Calculated net spin moments per atom for crystals that contain indium

For 8 crystals that contain indium, the table reports the net spin moments per atom. These are calculated values: GPAW 26.7.0 was used with revPBE throughout. All crystal structures in this set come from an earlier relaxation with PBEsol. Unlike the other columns, the mean atomic mass was not calculated but taken from the formula of each crystal.

```
crystal            structure  net moment per atom (μB)  mean atomic mass (u)
MnIn2PbTe4             I-42m                       0.0                   125
ZrMnIn2Te4             I-42m                       0.0                   111
InCoNi                  P3m1                       0.0                    77
InFe2                   Cmmm                       0.0                    76
MnInCu2              Heusler                       0.9                    74
MnInNiCu              P4/nmm                       1.0                    73
InCoO3      cubic perovskite                       0.2                    44
Cs2TiInH6              Fm-3m                       0.1                    43
```

The net spin moment per atom and the mean atomic mass tend to run in opposite directions here: a larger net spin moment per atom usually comes with a lower mean atomic mass. Compare MnInCu2 with Cs2TiInH6. Although MnInCu2 has the larger net spin moment per atom (0.9 μB, against 0.1 μB for Cs2TiInH6), its mean atomic mass of 74 u is higher than the 43 u of Cs2TiInH6. For the 4 crystals in the table that contain manganese, the net spin moment per atom averages 0.5 μB, while the remaining crystals average 0.1 μB.